# Crystals of space group P4/mmm that contain oxygen and their degree of spin polarisation near the Fermi level and net spin moment per atom

Each row is one of 9 crystals of space group P4/mmm that contain oxygen. The columns give the degree of spin polarisation near the Fermi level and net spin moment per atom. These are calculated values (PBE, CP2K 2026.2). The structures used here come from an earlier relaxation with PBEsol, which is another method. Whether all of these crystals can be made is not clear from these calculations. Some of them exist only on paper.

| crystal | degree of spin polarisation (%) | net moment per atom (μB) |
|---|---|---|
| Ba2TaFeO6 | 56.6 | 0.4 |
| VMn2FeO6 | 54.7 | 1.3 |
| TaFePb2O6 | 47.5 | 0.4 |
| VPb2BiO6 | 46.7 | 0.1 |
| Sr2Ir2O5 | 25.2 | 0.2 |
| Ir2Pb2O5 | 18.9 | 0.2 |
| La2HfNiO6 | 17.8 | 0.1 |
| La2TiNiO6 | 12.9 | 0.1 |
| La2ZrNiO6 | 10.9 | 0.1 |

Crystals with a larger net spin moment per atom tend to have a higher degree of spin polarisation near the Fermi level as well. The trend is not strict. For Ir2Pb2O5 the net spin moment per atom is 0.2 μB, for VPb2BiO6 it is 0.1 μB. So Ir2Pb2O5 has the larger net spin moment per atom. But the degree of spin polarisation near the Fermi level of Ir2Pb2O5 (18.9 %) is lower than that of VPb2BiO6 (46.7 %). Of all crystals in the table, Ba2TaFeO6 has the highest degree of spin polarisation near the Fermi level (56.6 %). La2ZrNiO6 has the lowest degree of spin polarisation near the Fermi level (10.9 %).